**Change in volume per atom and maximum gap near the Fermi level of point defects in crystals that contain aluminium**

Calculated values of change in volume per atom and maximum gap near the Fermi level are given for 12 point defects in crystals that contain aluminium. All calculations were carried out in VASP 6.6.1 at the PBEsol level.

\begin{tabular}{lrrrr}
\hline
crystal & crystal structure & defect & change in volume (\%) & max. gap near the Fermi level (eV) \\
\hline
Al2CS & P3m1 & Si-doped, cell of 36 atoms & -0.5 & 1.59 \\
Al3Ga4As7 & R3m & P-doped, cell of 42 atoms & -0.6 & 0.84 \\
Al5InSb6 & Pm & 16.7\% Sn & 0.1 & 0.47 \\
GaAlP2 & P3m1 & N-doped, cell of 36 atoms & -3.1 & 0.92 \\
AlInP2 & P3m1 & S-doped, cell of 36 atoms & 0.2 & 1.21 \\
AlInCu2O4 & P-3m1 & Cd-doped, cell of 32 atoms & 2.0 & 0.28 \\
Al2In3AsP4 & Cm & Pb-doped, cell of 30 atoms & 1.4 & 0.66 \\
Al2B3N5 & R3m & Pb-doped, cell of 40 atoms & 3.4 & 1.15 \\
AlIn2P3 & P3m1 & Zn-doped, cell of 24 atoms & -2.3 & 1.23 \\
Al2GaInN4 & Pm & Sn-doped, cell of 32 atoms & 2.7 & 1.46 \\
Al3Ga3In2N8 & Pm & Mn-doped, cell of 32 atoms & 0.5 & 0.31 \\
AlGa2As2P & I-4m2 & Si-doped, cell of 30 atoms & -0.3 & 1.21 \\
\hline
\end{tabular}

The largest maximum gap near the Fermi level in the table is found for Si-doped Al2CS (1.59 eV), the smallest for Cd-doped AlInCu2O4 (0.28 eV). The change in volume per atom and the maximum gap near the Fermi level appear to be unrelated for the crystals listed here.